The table lists 16 point defects in crystals that contain tellurium with their distance to the site's neighbours and change in volume per atom. All values were calculated with rev-vdW-DF2 in VASP.

\begin{tabular}{lrrrr}
\hline
crystal & crystal structure & defect & mean distance to neighbours (Å) & change in volume (\%) \\
\hline
MoTe2 & P6\_3/mmc & Ir-doped, cell of 24 atoms & 2.72 & 0.638 \\
MoTeSe & P-3m1 & Sb-doped, cell of 24 atoms & 2.74 & 0.354 \\
Mo2Te3S & P-3m1 & 16.7\% P & 2.44 & 0.189 \\
TaMoTe2Se2 & P3m1 & 25\% Bi, +1.2\% biaxial strain in the (0001) plane & 2.97 & 0.120 \\
GeBi2Sb2Te7 & P-3m1 & Cl-doped, cell of 36 atoms & 3.00 & -0.043 \\
W4Te7Se & Pm & Mo-doped, cell of 24 atoms & 2.68 & -0.056 \\
ScGe2SbTe5 & P3m1 & B-doped, cell of 36 atoms & 2.82 & -0.426 \\
W2Te2SeS & P3m1 & 25\% Sb & 2.85 & -0.809 \\
Cd2TeSe & P4/nmm & 12.5\% Ga & 2.97 & -0.920 \\
SnPbTe2 & Amm2 & Sb-doped, cell of 24 atoms & 3.10 & -1.274 \\
GeBiSb3Te7 & P3m1 & Si-doped, cell of 36 atoms & 2.97 & -1.537 \\
WTeS & P-6m2 & N-doped, cell of 24 atoms & 2.05 & -1.695 \\
Sc2Ge2Te5 & P-3m1 & 20\% Sb & 2.92 & -1.701 \\
GeSb2Te4 & R3m & Au-doped, cell of 28 atoms & 2.81 & -1.944 \\
PtTe & R-3m & 25\% P, +1\% biaxial strain in the (0001) plane & 2.40 & -4.891 \\
WTe2 & P6\_3/mmc & 25\% P & 2.42 & -7.543 \\
\hline
\end{tabular}

In this table, the distance to the site's neighbours and the change in volume per atom show no clear relation. Group the crystals that contain sulfur. There are 3 of them, with a mean distance to the site's neighbours of 2.45 Å. The others average 2.81 Å. Compare Mo2Te3S with 16.7% P with PtTe with 25% P. Their distance to the site's neighbours is close, 2.44 Å and 2.40 Å. But the change in volume per atom is 0.189 % for Mo2Te3S with 16.7% P and −4.891 % for PtTe with 25% P.